**The bulk modulus, lattice parameter a and shear modulus of crystals of the NiAs type from calculation**

I calculated the bulk modulus, lattice parameter a and shear modulus of 14 crystals of the NiAs type with PBEsol, using the unnamed code, and collect the results in the table below.

| crystal | bulk modulus (GPa) | a (Å) | shear modulus (GPa) |
|---|---|---|---|
| InI | 17 | 4.632 | 5 |
| NiSb | 130 | 3.914 | 57 |
| AuSi | 124 | 3.870 | 21 |
| ScSe | 91 | 3.721 | 54 |
| PdGe | 142 | 3.710 | 26 |
| PdSi | 166 | 3.650 | 33 |
| SmY | 29 | 3.573 | 18 |
| NiS | 160 | 3.406 | 23 |
| InN | 166 | 3.253 | 41 |
| MoP | 237 | 3.194 | 154 |
| TaC | 315 | 3.104 | 185 |
| SiC | 261 | 2.852 | 179 |
| AlRh | 190 | 2.844 | 76 |
| ZnCu | 134 | 2.626 | 49 |

In this set, the lattice parameter a is largest for InI and smallest for ZnCu, at 4.632 Å and 2.626 Å respectively. Crystals with a larger lattice parameter a tend to have a lower bulk modulus, although the trend is not strict. This does not hold for MoP and ZnCu. Although MoP has the larger lattice parameter a (3.194 Å against 2.626 Å), its bulk modulus (237 GPa) is higher than that of ZnCu (134 GPa). A further exception is found for NiSb and SmY: NiSb has the larger lattice parameter a (3.914 Å against 3.573 Å), yet its bulk modulus of 130 GPa is higher than the 29 GPa of SmY.